Maximum zone-centre phonon frequency without LO shift, minimum direct gap and formation energy of crystals that contain scandium

For 15 crystals that contain scandium, we collect here the maximum zone-centre phonon frequency without LO shift, minimum direct gap and formation energy as obtained from PBEsol calculations carried out in VASP 6.6.1.

| crystal | max. phonon at Γ, no LO shift (cm⁻¹) | minimum direct gap (eV) | formation energy (eV/atom) |
|---|---|---|---|
| Sc2Se3 (C2/m) | 299.56 | 0.76 | -1.659 |
| ScAl2InSe6 (R3) | 306.78 | 1.33 | -0.914 |
| YScInN3 (Imm2) | 531.58 | 1.45 | -1.232 |
| Sc4AsN3 (Cm) | 590.08 | 1.39 | -1.487 |
| ScIn3N4 (P-43m) | 609.96 | 1.12 | -0.436 |
| YSc2GaN4 (Cmmm) | 611.25 | 0.40 | -1.477 |
| ScInO3 (Cm) | 646.44 | 2.83 | -2.575 |
| YSc2AlN4 (C2/m) | 655.51 | 1.13 | -1.698 |
| Sc2Al2InN5 (C2/m) | 698.42 | 1.94 | -1.245 |
| ScGa2InN4 (P4mm) | 698.86 | 0.95 | -0.523 |
| SrSc2TiO6 (Imm2) | 718.55 | 2.93 | -3.305 |
| Ba2ScNbO6 (Pmm2) | 734.48 | 1.20 | -3.184 |
| ScAlO3 (I4/mcm) | 907.30 | 2.73 | -3.213 |
| YScSi2O7 (C2) | 1053.45 | 4.91 | -3.309 |
| ScPO4 (I-4) | 1073.78 | 5.33 | -2.905 |

Of all entries, ScPO4 shows the highest maximum zone-centre phonon frequency without LO shift and Sc2Se3 the lowest. Crystals with a higher maximum zone-centre phonon frequency without LO shift tend to have a lower formation energy. Among the departures from this tendency is ScGa2InN4. Its maximum zone-centre phonon frequency without LO shift of 698.86 cm⁻¹ exceeds the 299.56 cm⁻¹ of Sc2Se3, whereas its formation energy (-0.523 eV/atom) is higher than the -1.659 eV/atom found for Sc2Se3. Another exception is found in ScPO4 and SrSc2TiO6. Here ScPO4 has the higher maximum zone-centre phonon frequency without LO shift, 1073.78 cm⁻¹ against 718.55 cm⁻¹ for SrSc2TiO6, while its formation energy of -2.905 eV/atom is higher than that of SrSc2TiO6, which is -3.305 eV/atom.